## Computed data for crystals that contain tin: effective electron mass and band gap

The table lists the calculated effective electron mass and band gap of 13 crystals that contain tin, obtained with WC in SIESTA. Prior to these calculations, the structures were relaxed with PBE. The mean atomic mass follows from the formula and is not a calculated result.

```
crystal           structure  electron mass (mₑ)  mean atomic mass (u)  band gap (eV)
Cd2SiSnN4                Pc                 0.1                 53.46          0.611
CaSnO3     cubic perovskite                 0.2                 41.36          0.985
Si2GeSnO8              Amm2                 0.3                 31.29          1.565
ZnSnO3                 C2/m                 0.2                 46.42          1.542
ZrSnPb2O6            P4/mmm                 0.3                 72.03          2.031
BaCaSn2O6            P4/mmm                 0.1                 51.08          0.539
Ca2ZrSnO6              Pmm2                 0.4                 38.61          2.182
Si2SnC3                  Cm                 0.3                 35.15          0.810
BaTi2SnO6              P4mm                 0.8                 44.78          1.210
SiGeSnO6                 P2                 0.5                 35.05          2.610
Ca2TiSnO6              Pmm2                 0.6                 34.27          2.350
Ge2SnTe2S                Cm                 0.2                 91.87          0.603
Mg2SiSnN4               I-4                 0.3                 31.43          2.101
```

Crystals with a larger band gap tend to have a larger effective electron mass. One exception is Mg2SiSnN4, whose band gap (2.101 eV) is larger than that of BaTi2SnO6 (1.210 eV) while its effective electron mass (0.3 mₑ) is smaller than that of BaTi2SnO6 (0.8 mₑ). Not all of these crystals are necessarily accessible in practice. Some exist only on paper, and the calculations do not settle this.